# On the formation energy and Debye temperature of crystals that contain phosphorus

The following table gives calculated values of the formation energy and Debye temperature for 12 crystals that contain phosphorus. All calculations were carried out with PET-MAD-S 1.6 in UPET.

```
crystal     structure  formation energy (eV/atom)  elastic Debye temperature (K)
K5PS4Cl2         Amm2                     -1.5106                          194.9
TaNbMoP3         Amm2                     -0.9144                          489.7
Zr2Ge2PBr        P4mm                     -0.8882                          390.3
K4HgAsP           R3m                     -0.5403                          156.8
GaIn6P7           R3m                     -0.3785                          296.6
AlInSbP            Cm                     -0.3340                          279.4
Al2GaSb2P        Imm2                     -0.3282                          312.7
In3SbAsP         P3m1                     -0.2926                          228.4
Ga4Sb3P         P-43m                     -0.2572                          274.6
Ga2BSbP2           P1                     -0.1815                          440.0
Cd2Ge2AsP3         C2                     -0.1599                          305.8
GaAuAsP           R3m                     -0.0855                          230.1
```

Across these crystals, the Debye temperature did not follow the formation energy in any recognisable way. The mean formation energy was -0.2462 eV/atom for the 5 crystals that contain gallium and -0.6629 eV/atom for the others.